We calculated the maximum shift of a host atom and outward shift of the neighbours for 15 silicon vacancies and collected the results in the table below. The method was Tersoff, and the program was LAMMPS.

| crystal | crystal structure | defect | max. shift of a host atom (Å) | mean outward shift of neighbours (Å) |
|---|---|---|---|---|
| Si13Ge | R3m | Si vacancy (site 1 of 13), cell of 41 atoms | 1.153 | -0.5 |
| SiGe | Iba2 | Si vacancy, cell of 31 atoms | 1.091 | -0.3 |
| Si15Ge | P3m1 | Si vacancy (site 13 of 15), cell of 47 atoms | 0.606 | -0.1 |
| Si5Ge2 | Cm | Si vacancy (site 8 of 10), cell of 27 atoms | 0.590 | -0.1 |
| Si5C | I-4m2 | Si vacancy (site 1 of 3), cell of 29 atoms | 0.503 | -0.4 |
| Si7C | C2/m | Si vacancy (site 1 of 7), cell of 31 atoms | 0.467 | 0.1 |
| Si3C | R-3m | Si vacancy (next to 4 Si), cell of 31 atoms | 0.409 | -0.2 |
| Si3Ge | P3m1 | Si vacancy (next to 1 Ge and 3 Si), cell of 71 atoms | 0.253 | 0.2 |
| Si11Ge3 | R3m | Si vacancy (site 7 of 11), cell of 41 atoms | 0.253 | 0.1 |
| SiGe3 | C2/m | Si vacancy, +0.8% biaxial strain in the (100) plane, cell of 31 atoms | 0.244 | 0.2 |
| Si2Ge | I-4m2 | Si vacancy (next to 4 Si), cell of 29 atoms | 0.215 | 0.2 |
| Si7Ge | I-42m | Si vacancy (site 3 of 3), cell of 31 atoms | 0.199 | 0.2 |
| Si2Ge3 | R3m | Si vacancy (site 2 of 4), cell of 29 atoms | 0.166 | 0.2 |
| Si5Ge7 | R3 | Si vacancy (site 5 of 5), cell of 23 atoms | 0.150 | 0.1 |
| SiGe5 | I-4m2 | Si vacancy, cell of 29 atoms | 0.146 | 0.1 |

Of all the crystals, the Si vacancy in Si13Ge had the largest maximum shift of a host atom (1.153 Å), while the Si vacancy in SiGe5 had the smallest (0.146 Å). The outward shift of the neighbours and the maximum shift of a host atom tended to move in opposite directions. Crystals whose outward shift of the neighbours was larger mostly had a maximum shift of a host atom that was smaller. Not all crystals followed this. Compared with the Si vacancy in Si5Ge7, the Si vacancy in Si3Ge had a larger outward shift of the neighbours, 0.2 Å against 0.1 Å, and still a larger maximum shift of a host atom, 0.253 Å against 0.150 Å.